For each of 9 films that contain aluminium, the mean nearest-neighbour distance and work function were calculated using PBEsol as implemented in VASP 6.6.1, and the results are collected in the following table.

| crystal | crystal structure | film | mean nearest-neighbour distance (Å) | work function (eV) |
|---|---|---|---|---|
| Al2Sn2IBrN4(100) | – | 7 Å, I at the surface | 2.0212 | 5.109 |
| Sr5Al12Ga8(100) | – | 11 Å, Ga at the surface | 2.7735 | 3.702 |
| YAl(110) | CsCl type | 10.1 Å | 3.0648 | 3.331 |
| TiAlNi2(110) | Heusler | 4.1 Å | 2.3809 | 4.359 |
| Ti3AlSi2(100) | – | 10 Å, Al at the surface | 2.4682 | 3.379 |
| Al2Cu3(001) | – | 10 Å, Al at the surface | 2.4492 | 4.482 |
| AlFe2B2(100) | Cmmm | 4.3 Å | 1.9781 | 4.782 |
| Ti4AlSi3(100) | – | 13 Å, Al at the surface | 2.4702 | 3.396 |
| AlCu3Sn(001) | – | 8 Å, Sn at the surface | 2.4521 | 4.395 |

The values of mean nearest-neighbour distance span the interval between 1.9781 Å, for AlFe2B2(100), and 3.0648 Å, for YAl(110). In most cases, a crystal whose mean nearest-neighbour distance is larger has a work function that is smaller. A comparison of Sr5Al12Ga8(100) and Ti3AlSi2(100) runs against this tendency. Sr5Al12Ga8(100) has the larger mean nearest-neighbour distance of the two (2.7735 Å against 2.4682 Å), while its work function (3.702 eV) is larger than that of Ti3AlSi2(100) (3.379 eV).